This table holds 8 crystals that contain carbon. The density, density of states near the Fermi level and volume per atom shown for each were calculated with PBE+SOC in the unnamed code.

```
crystal  structure  density (g/cm³)  DOS within 0.2 eV of the Fermi level (states/eV per atom)  volume per atom (Å³)
NbC      rock salt            7.726                                                       0.37                 11.28
TaSiC2      P6_3mc            7.782                                                       0.34                 12.43
TaC      rock salt           14.313                                                       0.32                 11.19
Si3GeC2       P3m1            3.816                                                       0.25                 13.12
GePb3C2       P3m1            8.469                                                       0.23                 23.47
GeSn3C2       P3m1            6.139                                                       0.23                 20.41
TiC      rock salt            4.890                                                       0.15                 10.17
HfC      rock salt           12.611                                                       0.14                 12.54
```

The density of states near the Fermi level and volume per atom columns show no clear relation to each other. Of all entries, NbC has the highest density of states near the Fermi level, at 0.37 states/eV per atom, and HfC the lowest, at 0.14 states/eV per atom.